### Calculated density and minimum direct gap of crystals that contain germanium

Below are the density and minimum direct gap of 6 crystals that contain germanium. All values were calculated with PBEsol in the unnamed code.

```
crystal       structure  density (g/cm³)  minimum direct gap (eV)
Mg2Ge      antifluorite             3.12                      1.0
GeSe           GeS type             6.04                      0.6
RbGeBr3          P2_1/m             3.86                      3.0
ZnGeO3              R-3             6.24                      2.5
GeF4              I-43m             2.77                      6.1
Ge2Sb2Te5         P-3m1             6.54                      0.1
```

Of all entries, the density was highest for Ge2Sb2Te5 (6.54 g/cm³) and lowest for GeF4 (2.77 g/cm³). On the whole, the density fell as the minimum direct gap rose, though not in every case. A counterexample was RbGeBr3 compared with Mg2Ge. Its minimum direct gap of 3.0 eV exceeded the 1.0 eV of Mg2Ge, but its density of 3.86 g/cm³ was higher than the 3.12 g/cm³ of Mg2Ge.